### Comparing ionisation energy, band gap and electron affinity in films with (010) faces

The table below collects the ionisation energy, band gap and electron affinity for 6 films with (010) faces, computed with optB88-vdW in CP2K. Before any of these calculations, the crystal structures had been relaxed with PBE, which is another method.

```
crystal	crystal structure	film	ionisation energy (eV)	band gap (eV)	electron affinity (eV)
Sc4AlInN6(010)	Pmmn	14.2 Å	3.6	0.527	3.1
Sc5InN6(010)	C2/m	14.5 Å	3.9	0.559	3.4
InCuSeS(010)	Cc	8.1 Å	5.2	0.638	4.6
Ta2O5(010)	Cmmm	19.7 Å	5.9	0.982	4.9
Pb6SeS5(010)	C2/m	12.8 Å	4.7	1.145	3.6
BaI2(010)	Pnma	5.4 Å	6.7	4.124	2.5
```

Most of the time, the crystal with the larger band gap is also the one with the higher ionisation energy. Not every pair fits. With 1.145 eV, Pb6SeS5(010) has a larger band gap than InCuSeS(010) (0.638 eV), and still its ionisation energy of 4.7 eV is lower than that of InCuSeS(010), 5.2 eV. The 3 crystals that contain indium have a mean ionisation energy of 4.2 eV, and the rest a mean of 5.8 eV.